## Shear modulus and elastic constant C12 in a set of crystals that contain indium

We calculated the shear modulus and elastic constant C12 of 16 crystals that contain indium with MACE-MPA-0 in MACE, and the table collects the results.

\begin{tabular}{lrr}
\hline
crystal & shear modulus (GPa) & C12 (GPa) \\
\hline
AlInCO (P3m1) & 47 & 82 \\
ScIn2N3 (P-3m1) & 94 & 107 \\
Sc2GaInSe6 (R3) & 18 & 51 \\
AlInCoRu (P4mm) & 72 & 96 \\
InB3P4 (P-43m) & 43 & 93 \\
AlInO3 (R-3) & 88 & 137 \\
Al2GaIn3Sb6 (P-4m2) & 20 & 20 \\
Sc2Al5InO12 (R3) & 102 & 159 \\
AlGa2InO6 (P-3m1) & 71 & 175 \\
YSc4InN6 (P4mm) & 126 & 65 \\
In2Ni2Au (P3m1) & 38 & 91 \\
Sc6InN7 (R-3m) & 136 & 98 \\
In3Au2 (P-3m1) & 7 & 45 \\
Mn2AlGaIn2 (P4mm) & 26 & 41 \\
InAgO (P4/mmm) & 7 & 75 \\
LuInCu2O4 (P-3m1) & 35 & 67 \\
\hline
\end{tabular}

Comparing any two crystals, the one with the higher shear modulus usually has the higher elastic constant C12 too. For YSc4InN6 and InB3P4, the shear modulus is 126 GPa and 43 GPa, and the elastic constant C12 is 65 GPa and 93 GPa. Here the crystal with the higher shear modulus has the lower elastic constant C12, against the tendency. Averaged over the 6 crystals that contain oxygen, the elastic constant C12 is 116 GPa. For the remaining crystals the mean is 71 GPa.

Some of the crystals here exist only on paper. Calculations of this type do not decide whether they can be made.